This table covers 8 crystals of space group Cm. It gives their band gap and formation energy, calculated with PBE. The program was GPAW. The mass column needs no calculation. The formula fixes it.

| crystal | band gap (eV) | formation energy (eV/atom) | mean atomic mass (u) |
|---|---|---|---|
| Al12SbAs8P3 | 1.36 | -0.48 | 47.41 |
| K2Na5AgSe4 | 1.01 | -0.94 | 51.41 |
| Al2SbP | 0.85 | -0.36 | 51.67 |
| Zn4CdSe2S3 | 1.32 | -0.74 | 62.81 |
| Al2GaIn9As12 | 0.00 | -0.28 | 85.67 |
| ZrTa2Co8Ir | 0.00 | -0.26 | 93.07 |
| Ag2Bi2Te3S3 | 0.00 | -0.03 | 111.27 |
| GePb3TeSe3 | 0.22 | -0.42 | 132.34 |

As a rule, the band gap is smaller where the formation energy is higher. The rule is not strict. An exception: Al12SbAs8P3 has a higher formation energy than K2Na5AgSe4 (-0.48 eV/atom against -0.94 eV/atom). Its band gap is larger all the same (1.36 eV against 1.01 eV).